**On the distance to the site's neighbours and change in volume per atom of bismuth-doped crystals that contain sulfur**

Calculations with rVV10 in the unnamed code provide the distance to the site's neighbours and change in volume per atom of 8 bismuth-doped crystals that contain sulfur, which are set out in the table below.

\begin{tabular}{lrrrr}
\hline
crystal & crystal structure & defect & mean distance to neighbours (Å) & change in volume (\%) \\
\hline
MoS2 & R3m & Bi-doped, cell of 36 atoms & 2.7159 & 3.836 \\
GaS & P6\_3/mmc & Bi-doped, cell of 32 atoms & 2.7784 & 3.867 \\
Pt5Se8S2 & Cm & Bi-doped, cell of 30 atoms & 2.8511 & 3.169 \\
Ge4TeSeS2 & Pm & Bi-doped, cell of 32 atoms & 2.8623 & 0.510 \\
Ge4SnTe4S & R3m & Bi-doped, cell of 30 atoms & 2.8831 & 0.504 \\
W3MoS8 & P-6m2 & Bi-doped, cell of 36 atoms & 2.9419 & 2.421 \\
HfS2 & CdI2 type & Bi-doped, cell of 27 atoms & 3.0768 & 2.766 \\
GeSb4Te6S & P-3m1 & Bi-doped, cell of 36 atoms & 3.1914 & 0.451 \\
\hline
\end{tabular}

As a rough tendency, rather than a strict rule, the change in volume per atom is smaller for those crystals whose distance to the site's neighbours is larger. The comparison between Bi-doped HfS2 and Bi-doped Ge4TeSeS2 does not fit this picture. The distance to the site's neighbours of Bi-doped HfS2 is 3.0768 Å, larger than the 2.8623 Å of Bi-doped Ge4TeSeS2, but the change in volume per atom of Bi-doped HfS2 is larger, at 2.766 % compared with 0.510 %.